The values in the following table are the gap between filled and empty levels, outward shift of the neighbours and maximum shift of a host atom of 6 point defects in crystals that contain tellurium. I obtained them from PBE calculations carried out in VASP.

| crystal | crystal structure | defect | gap between filled and empty levels (eV) | mean outward shift of neighbours (Å) | max. shift of a host atom (Å) |
|---|---|---|---|---|---|
| CdHg2Te2Se | P3m1 | Te-on-Se antisite, cell of 24 atoms | 0.000 | 0.115 | 0.1 |
| SnPbTeSe2 | – | Se-on-Te antisite, sheet, cell of 35 atoms | 0.000 | −0.073 | 0.1 |
| GeSb4Te7 | P-3m1 | Te vacancy (site 3 of 4), cell of 35 atoms | 0.150 | −0.104 | 0.1 |
| MnZn4Te5 | Cm | Mn-on-Te antisite (site 3 of 5), cell of 30 atoms | 0.300 | −0.129 | 2.1 |
| Bi2TeSe2 | – | Se-on-Te antisite, sheet, cell of 35 atoms | 0.998 | −0.090 | 0.1 |
| Mg8TeSe3S4 | P3m1 | S vacancy (site 3 of 4), cell of 47 atoms | 1.347 | −0.172 | 0.3 |

- I see a general tendency for the gap between filled and empty levels to be smaller in crystals whose outward shift of the neighbours is larger.
- The tendency does not hold for the Se-on-Te antisite in Bi2TeSe2 and the Te vacancy in GeSb4Te7: with −0.090 Å the outward shift of the neighbours of the Se-on-Te antisite in Bi2TeSe2 is larger than the −0.104 Å of the Te vacancy in GeSb4Te7, while the gap between filled and empty levels of the Se-on-Te antisite in Bi2TeSe2, 0.998 eV, is larger than that of the Te vacancy in GeSb4Te7, 0.150 eV.
- No crystal here exceeds the outward shift of the neighbours of the Te-on-Se antisite in CdHg2Te2Se, which is 0.115 Å, and none falls below that of the S vacancy in Mg8TeSe3S4, which is −0.172 Å.